Using CP2K with PBEsol, we computed formation energy and effective electron mass for 8 crystals that contain tungsten. The values follow.

\begin{tabular}{lrrr}
\hline
crystal & structure & formation energy (eV/atom) & electron mass (mₑ) \\
\hline
WSnO5 & Cm & -1.777 & 1.6 \\
W3GeSn2O15 & Cm & -1.794 & 1.5 \\
BaWS4 & I4\_1/a & -1.046 & 1.3 \\
TiWO5 & Pmc2\_1 & -2.512 & 0.9 \\
BaW2S6 & C2/m & -0.912 & 0.5 \\
WSnO5 & Pmc2\_1 & -1.763 & 0.5 \\
ZrCu2WO6 & R-3 & -1.968 & 0.5 \\
WMoO6 & P42\_12 & -2.095 & 0.2 \\
\hline
\end{tabular}

No clear link between the formation energy and the effective electron mass appears here. Although WSnO5 (Cm) and WSnO5 (Pmc2_1) nearly match in formation energy (−1.777 eV/atom against −1.763 eV/atom), their effective electron masses are clearly apart, 1.6 mₑ against 0.5 mₑ.